# Minimum direct gaps for crystals that contain silicon

Calculated minimum direct gaps of 9 crystals that contain silicon are given below. Method: PBE+D3(BJ). Program: GPAW 26.7.0. All crystal structures come from a prior relaxation with LDA. The column of mean atomic mass follows directly from each formula.

```
crystal,structure,minimum direct gap (eV),mean atomic mass (u)
SiGeSn2N4,Pmc2_1,1.23,49
Zn2SiGeN4,P2_1,2.88,36
SiS2,I-42d,2.90,31
Mg2SiGeN4,P2_1,3.85,26
Si2N2O,Cmc2_1,5.32,20
SiO2,P6_422,6.28,20
SiO2,P6_222,6.28,20
SiO2,C222_1,5.77,20
SiO2,P4_12_12,6.19,20
```

In most cases, the higher the mean atomic mass, the smaller the minimum direct gap. The 5 crystals that contain oxygen have a mean minimum direct gap of 5.97 eV, the others one of 2.71 eV.